Each of the 11 crystals that contain hafnium in the table was calculated with SevenNet-0 in SevenNet 0.13.0, and the columns give the density and formation energy that came out.

| crystal | structure | density (g/cm³) | formation energy (eV/atom) |
|---|---|---|---|
| Ca6HfO8 | Fm-3m | 4.087 | -3.124 |
| HfSi2GeO8 | Cm | 5.519 | -2.471 |
| HfTi6N7 | C2/m | 6.726 | -1.794 |
| HfGe2SnO8 | Cmmm | 7.070 | -2.085 |
| BaSrHfSnO6 | P2/m | 7.137 | -2.834 |
| HfTi3N4 | P4/mmm | 7.677 | -1.792 |
| HfZnO3 | R-3 | 8.172 | -2.634 |
| ZrHf3Ti2N6 | C2/m | 9.951 | -1.775 |
| HfNbC2 | P4/mmm | 10.276 | -0.800 |
| Hf3Co3SiGe2 | P-6 | 10.897 | -0.714 |
| HfC | rock salt | 12.582 | -1.002 |

Hf3Co3SiGe2 has the highest formation energy in the table, at -0.714 eV/atom, and Ca6HfO8 has the lowest formation energy, at -3.124 eV/atom. The formation energy and the density broadly move together here. Where the formation energy is higher, the density is mostly higher too. An example that breaks the trend is HfTi6N7, which has a higher formation energy than HfZnO3 (-1.794 eV/atom and -2.634 eV/atom) but a density that is lower (6.726 g/cm³ and 8.172 g/cm³). HfSi2GeO8 and BaSrHfSnO6 do not follow the tendency either. With -2.471 eV/atom for HfSi2GeO8 and -2.834 eV/atom for BaSrHfSnO6, the formation energy is higher for HfSi2GeO8, while the density is lower for HfSi2GeO8, at 5.519 g/cm³ against 7.137 g/cm³. If we split the table into the 5 crystals that contain oxygen and the rest, the mean formation energy comes out at -2.630 eV/atom and -1.313 eV/atom respectively.